### The density and volume per atom of crystals of space group P4_2/mnm that contain oxygen

For 9 crystals of space group P4_2/mnm that contain oxygen, the table shows the density and volume per atom. These were obtained from MACE-MPA-0 calculations in MACE. The mean atomic mass in the table was not calculated. It is taken from the formula.

| crystal | density (g/cm³) | mean atomic mass (u) | volume per atom (Å³) |
|---|---|---|---|
| CrO2 | 4.62 | 28.00 | 10.07 |
| CoP2O6 | 4.64 | 24.10 | 8.63 |
| Cr2TeO6 | 5.57 | 36.40 | 10.84 |
| NbO2 | 5.65 | 41.63 | 12.23 |
| MoO2 | 5.81 | 42.65 | 12.20 |
| MgBi2O6 | 7.43 | 59.81 | 13.37 |
| Ta2NiO6 | 8.15 | 57.40 | 11.70 |
| TaO2 | 9.86 | 70.98 | 11.95 |
| IrO2 | 11.17 | 74.74 | 11.11 |

The density and the mean atomic mass tend to rise together. Where the density is higher, the mean atomic mass is mostly higher too. CoP2O6 and CrO2 go against this tendency. The density of CoP2O6 is higher, 4.64 g/cm³ against 4.62 g/cm³. Yet its mean atomic mass is lower, 24.10 u against 28.00 u. The density follows from two quantities. These are the mean atomic mass and the volume per atom. Dividing the first, in u, by the second, in Å³, and multiplying by 1.6605 gives g/cm³. Of all crystals in the table, IrO2 has the highest density, at 11.17 g/cm³. The lowest density belongs to CrO2, at 4.62 g/cm³.